Calculated lattice parameter a, formation energy and maximum zone-centre phonon frequency without LO shift for a set of crystals of space group Pmm2 that contain antimony

Here are the calculated lattice parameter a, formation energy and maximum zone-centre phonon frequency without LO shift for 6 crystals of space group Pmm2 that contain antimony, obtained with PBE in the unnamed plane-wave code.

| crystal | a (Å) | formation energy (eV/atom) | max. phonon at Γ, no LO shift (cm⁻¹) |
|---|---|---|---|
| In4SbAs2P | 4.409 | −0.192 | 288.4 |
| TaNb3Sb4 | 3.731 | −0.111 | 229.4 |
| Al4SbAs2P | 4.097 | −0.419 | 403.3 |
| BaPd2BiSb | 4.869 | −0.716 | 153.6 |
| B4SbAs2P | 3.434 | 0.027 | 738.1 |
| Ga4SbAs2P | 4.102 | −0.295 | 333.8 |

The lattice parameter a and the maximum zone-centre phonon frequency without LO shift mostly run opposite: where the lattice parameter a is larger, the maximum zone-centre phonon frequency without LO shift tends to be lower. Not every pair follows the tendency. Ga4SbAs2P has a larger lattice parameter a than TaNb3Sb4 (4.102 Å against 3.731 Å), yet its maximum zone-centre phonon frequency without LO shift of 333.8 cm⁻¹ is higher than the 229.4 cm⁻¹ of TaNb3Sb4. The maximum zone-centre phonon frequency without LO shift decreases step by step along B4SbAs2P 738.1 cm⁻¹, Al4SbAs2P 403.3 cm⁻¹, Ga4SbAs2P 333.8 cm⁻¹, In4SbAs2P 288.4 cm⁻¹, where only one element moves down a group. B4SbAs2P has the highest maximum zone-centre phonon frequency without LO shift in the table (738.1 cm⁻¹). The lowest maximum zone-centre phonon frequency without LO shift belongs to BaPd2BiSb (153.6 cm⁻¹).